We calculate the densities of states near the Fermi level of 14 crystals that contain tin. We use LDA and run the calculations in VASP 6.6.1. The table below shows the results. PBEsol provides the relaxed structures. The calculations here start from them. We list the mean atomic mass for comparison. It comes from the formula, not from the calculations.

| crystal | structure | DOS within 0.2 eV of the Fermi level (states/eV per atom) | mean atomic mass (u) |
|---|---|---|---|
| Ge4SnPb3 | Pmm2 | 0.142 | 128.85 |
| GeSn | P3m1 | 0.150 | 95.67 |
| GeSn2Pb5 | Pmm2 | 0.217 | 168.26 |
| TaMoSnC | Pmm2 | 0.511 | 101.91 |
| NiSn | Pnma | 0.285 | 88.70 |
| GeSn2C | Pmn2_1 | 0.092 | 80.52 |
| Ge5SnPb4 | Imm2 | 0.148 | 131.07 |
| Ag2SnTe3 | Imm2 | 0.158 | 119.54 |
| Sn3As2 | Pn-3m | 0.338 | 101.19 |
| MgSnH3 | Cmcm | 0.181 | 29.21 |
| InAgAu2Sn2 | Immm | 0.419 | 142.34 |
| SiGe2Sn | R3m | 0.069 | 73.01 |
| Li2CdSi2Sn | R3m | 0.172 | 50.20 |
| AlCu6Sn | Pmm2 | 0.274 | 65.87 |

We find no clear link between the density of states near the Fermi level and the mean atomic mass in these crystals. The density of states near the Fermi level of TaMoSnC is 0.511 states/eV per atom. This is the highest value here. The lowest value belongs to SiGe2Sn, at 0.069 states/eV per atom.